For 6 crystals that contain copper, the maximum atomic spin moment and band gap were calculated with LDA, using GPAW. The results are given in the table below. Before these calculations, the structures were relaxed with r2SCAN+D3(BJ). The mean atomic mass is not a result of the calculations, but follows directly from the formula.

```
crystal               max. spin moment of an atom (μB)  mean atomic mass (u)  band gap (eV)
CuH12C4N20F2 (P4nc)                                0.6                  11.3            0.7
CuH12C4N20Cl2 (P4nc)                               0.6                  12.2            0.5
CuH12C4Br2N20 (P4nc)                               0.6                  14.5            0.4
CuH12C4I2N20 (P4nc)                                0.6                  16.9            0.3
Li2MgCuF6 (P4/mmm)                                 0.5                  21.6            0.0
CuGeO3 (Pmma)                                      0.3                  36.8            0.0
```

As a general tendency, the band gap is smaller where the mean atomic mass is higher.